For 9 crystals that contain gold, the minimum direct gaps were calculated with WC using FLEUR MaX-R8.1 and are given below. Before these calculations, all structures had been relaxed with PBEsol. Only the chemical formula is needed for the mean atomic mass, so it is not a result of the calculations.

```
crystal             mean atomic mass (u)  minimum direct gap (eV)
Na6LiAuS4 (C2/m)                    39.2                    2.754
Na2ScAuF6 (Fm-3m)                   40.2                    1.260
Li2AuCl3 (P-3m1)                    52.9                    1.841
K2AuCl3 (P-3m1)                     63.6                    1.312
Cs2ScAuCl6 (P-3m1)                  72.0                    2.160
Au3AsS3 (R3c)                      108.9                    1.442
AgAuS (Cmcm)                       112.3                    0.365
AlAuTe2 (I-42d)                    119.8                    0.212
AlCd2AuTe4 (I-42m)                 119.9                    0.359
```

Of the crystals listed, Na6LiAuS4 has the largest minimum direct gap (2.754 eV) and AlAuTe2 the smallest (0.212 eV). The mean atomic mass and the minimum direct gap tend to run in opposite directions: a higher mean atomic mass usually comes with a smaller minimum direct gap. Cs2ScAuCl6 and Na2ScAuF6 run against this tendency. The mean atomic mass is 72.0 u for Cs2ScAuCl6 and 40.2 u for Na2ScAuF6, but the minimum direct gap of Cs2ScAuCl6, 2.160 eV, is larger than that of Na2ScAuF6, 1.260 eV.